Calculations with PBE in Quantum ESPRESSO gave the band gap and surface energy listed here for 10 films that contain arsenic.

| crystal | crystal structure | film | band gap (eV) | surface energy (J/m²) |
|---|---|---|---|---|
| AlGa2In3As3P3(10-10) | P31m | 12.3 Å | 1.0 | 0.3 |
| In4AsP2N(11-20) | R3m | 10.2 Å | 0.4 | 0.4 |
| Ga3AsN2(100) | I-4m2 | 3.5 Å | 0.0 | 0.4 |
| In5As2P3(11-20) | R3m | 4.3 Å | 1.7 | 0.4 |
| CoCuAs4(110) | P-1 | 5.8 Å | 0.0 | 0.5 |
| AlIn4As3P2(11-20) | R3m | 6.4 Å | 0.6 | 0.5 |
| Al5As4P(100) | Imm2 | 4.0 Å | 2.0 | 0.6 |
| Al5As3P2(11-20) | R3m | 4.0 Å | 2.1 | 0.6 |
| Al2Ga2AsP3(11-20) | R3m | 9.8 Å | 1.0 | 0.8 |
| TaNbAsP(11-20) | P3m1 | 6.7 Å | 0.0 | 2.1 |

No clear relation between surface energy and band gap showed up in this table.